### Crystals that contain osmium: elastic constant C11, elastic constant C12 and density

For 10 crystals that contain osmium I ran PET-OMAD-S calculations in UPET. The table gives the resulting elastic constant C11, elastic constant C12 and density.

\begin{tabular}{lrrr}
\hline
crystal & C11 (GPa) & C12 (GPa) & density (g/cm³) \\
\hline
LiOsO3 (R3c) & 257.1 & 75.25 & 8.434 \\
OsS2 (Pa-3) & 429.2 & 81.54 & 9.624 \\
LaOs2Si2 (I4/mmm) & 247.9 & 100.84 & 10.879 \\
MgZn4GaOs2 (R-3m) & 232.4 & 118.37 & 10.888 \\
OsSe2 (Pa-3) & 325.1 & 76.72 & 11.065 \\
Nb3Os (Pm-3n) & 363.4 & 131.82 & 11.620 \\
Zn4GaCdOs2 (R-3m) & 233.2 & 131.97 & 11.973 \\
OsB2 (P6\_3/mmc) & 434.6 & 165.83 & 13.116 \\
Zn4GaAuOs2 (R-3m) & 244.5 & 153.13 & 13.476 \\
ZrOs2 (P6\_3/mmc) & 388.0 & 216.11 & 15.869 \\
\hline
\end{tabular}

The density ranges from 8.434 g/cm³ for LiOsO3 to 15.869 g/cm³ for ZrOs2. Where the elastic constant C12 is higher, the density is mostly higher as well. One exception: LaOs2Si2 has a higher elastic constant C12 than OsSe2, 100.84 GPa against 76.72 GPa, but its density is lower, 10.879 g/cm³ against 11.065 g/cm³.